**Calculated distance to the site's neighbours and substitution energy of point defects in crystals that contain sulfur**

Below are PBEsol values of distance to the site's neighbours and substitution energy for 7 point defects in crystals that contain sulfur, all calculated with VASP.

```
crystal	crystal structure	defect	mean distance to neighbours (Å)	substitution energy (eV)
CuCSN	P6_3mc	Si-doped, cell of 32 atoms	1.6480	3.500
ZnS	P6_3mc	Be-doped, cell of 36 atoms	2.1406	-0.403
CdHgS2	R3m	Ga-doped, cell of 28 atoms	2.3220	0.240
IrS2	Pa-3	Nb-doped, cell of 24 atoms	2.4145	-1.894
Au3AsS3	R3c	Sb-doped, cell of 28 atoms	2.5553	-0.407
Cr2CdS4	spinel	Sb-doped, cell of 28 atoms	2.5772	2.075
Pb4Se3S	P4/mmm	As-doped, cell of 32 atoms	2.9809	1.537
```

Of all entries, Si-doped CuCSN has the highest substitution energy, at 3.500 eV, and Nb-doped IrS2 the lowest substitution energy, at −1.894 eV. The table shows no clear relation between substitution energy and distance to the site's neighbours. The defects are neutral, and their energies refer to atoms exchanged with the pure elements.